**Crystals that contain rhodium, density of states near the Fermi level and density from calculation**

Table contents: density of states near the Fermi level and density of 11 crystals that contain rhodium, from optB88-vdW calculations performed with VASP.

| crystal | structure | DOS within 0.2 eV of the Fermi level (states/eV per atom) | density (g/cm³) |
|---|---|---|---|
| Pt2Rh | I4/mmm | 2.023 | 17.97 |
| Ta3Rh | Cu3Au type | 1.182 | 15.55 |
| CuAgRhIr | P3m1 | 0.981 | 13.21 |
| ZrRh | CsCl type | 0.961 | 9.05 |
| TaCo2Rh | P4/mmm | 0.856 | 12.90 |
| NbRh | P4/mmm | 0.849 | 10.28 |
| GaRh5P | P4/mmm | 0.791 | 10.21 |
| ZnRh | CsCl type | 0.737 | 10.15 |
| Rh3Pb2S2 | R-3m | 0.532 | 9.64 |
| LaRhSn3 | I4mm | 0.383 | 7.79 |
| Al2CuRh | Heusler | 0.356 | 6.78 |

The density of Pt2Rh, 17.97 g/cm³, is the maximum of the set. The minimum, 6.78 g/cm³, belongs to Al2CuRh. In most cases the density is higher where the density of states near the Fermi level is higher. For ZrRh and GaRh5P the trend does not hold: ZrRh has the higher density of states near the Fermi level (0.961 states/eV per atom, 0.791 states/eV per atom for GaRh5P), and its density of 9.05 g/cm³ is lower than the 10.21 g/cm³ of GaRh5P.